Calculations with HSE06 in the unnamed code gave the band gaps of 10 crystals that contain nitrogen, which are collected in the table. Structural relaxation had been carried out earlier with PBEsol, not with the method of these calculations. Unlike the other columns, the mean atomic mass was not calculated but derived from the formula.

| crystal | band gap (eV) | mean atomic mass (u) |
|---|---|---|
| TaSN (P4/nmm) | 0.90 | 75.7 |
| Sc3In2N5 (Immm) | 2.30 | 43.5 |
| ZrHf2VN4 (Cmmm) | 0.00 | 69.4 |
| Sc3GaN4 (Fmmm) | 1.60 | 32.6 |
| YSc2In3N6 (I4mm) | 1.61 | 50.6 |
| Ta2NbVN4 (P3m1) | 0.00 | 70.2 |
| Y5GaN6 (P-6m2) | 2.00 | 49.9 |
| Ru2Mo3N5 (P-6m2) | 0.00 | 56.0 |
| InN (wurtzite) | 0.70 | 64.4 |
| TiTa2NbN4 (P3m1) | 0.00 | 69.8 |

In general, the mean atomic mass is lower where the band gap is larger. Compared with Ru2Mo3N5, TaSN has a larger band gap, 0.90 eV against 0.00 eV. Its mean atomic mass, however, is higher: 75.7 u against 56.0 u.